**Worked example: maximum shift of a host atom and defect formation energy of point defects in crystals that contain tellurium**

Using UPET at the PET-OMat-S level, we computed the maximum shift of a host atom and defect formation energy of 7 point defects in crystals that contain tellurium. The table collects these results.

```
crystal     crystal structure                                                                        defect  max. shift of a host atom (Å)  defect formation energy (eV)
Bi3SbTe6                    –                      Te-on-Bi antisite (site 1 of 3), sheet, cell of 20 atoms                          0.336                           1.1
Zn5Te2Se2S                R3m                             Se-on-Te antisite (site 1 of 2), cell of 30 atoms                          0.164                          -0.6
ZnCd5Te5S                P3m1                              S-on-Te antisite (site 2 of 5), cell of 36 atoms                          0.231                           0.0
ZnCd3Te2S2               Cmm2                                           Cd-on-Te antisite, cell of 32 atoms                          0.980                           2.0
CoPdTe4                  P2/m  Pd-on-Co antisite, −1.6% biaxial strain in the (001) plane, cell of 24 atoms                          0.196                          -0.3
PdTe2                    Pa-3                                             Te interstitial, cell of 25 atoms                          1.302                           2.9
Be4TeSe3                P-43m                                             Be interstitial, cell of 33 atoms                          1.056                           3.8
```

The maximum shift of a host atom ranges from 0.164 Å for the Se-on-Te antisite in Zn5Te2Se2S to 1.302 Å for the Te interstitial in PdTe2. Compare the maximum shift of a host atom with the defect formation energy: where one is larger, the other is usually higher too. The tendency does not hold for the Te interstitial in PdTe2 and the Be interstitial in Be4TeSe3. The maximum shift of a host atom of the Te interstitial in PdTe2 is larger, 1.302 Å against 1.056 Å, but its defect formation energy, 2.9 eV, is lower than that of the Be interstitial in Be4TeSe3, 3.8 eV. These are neutral defects. The energies assume that atoms are exchanged with the pure elements.